Listed below are 12 crystals of space group R3c with their lattice parameter c, band gap and formation energy, as obtained from HSE06 calculations in the unnamed code.

```
crystal   c (Å)  band gap (eV)  formation energy (eV/atom)
LiNbSe3  17.714          1.243                      −0.862
LiTaSe3  17.584          1.347                      −0.878
CdSnO3   14.059          2.499                      −1.435
CrBiO3   13.620          3.538                      −1.699
ZnGeO3   13.055          3.712                      −1.568
YInO3    14.791          4.257                      −2.639
NaTaO3   13.625          4.340                      −2.735
InBiO3   14.760          4.381                      −1.332
ScCrO3   13.693          4.623                      −3.025
TiZnO3   13.729          4.645                      −2.510
LiTaO3   13.784          5.414                      −2.803
GdGaO3   13.183          5.594                      −2.732
```

Crystals with a higher formation energy tend to have a smaller band gap. Against this tendency, the band gap of InBiO3 (4.381 eV) is larger than that of CrBiO3 (3.538 eV), even though the formation energy of InBiO3 (−1.332 eV/atom) is higher than that of CrBiO3 (−1.699 eV/atom). Of all entries, GdGaO3 has the largest band gap, at 5.594 eV, and LiNbSe3 the smallest, at 1.243 eV.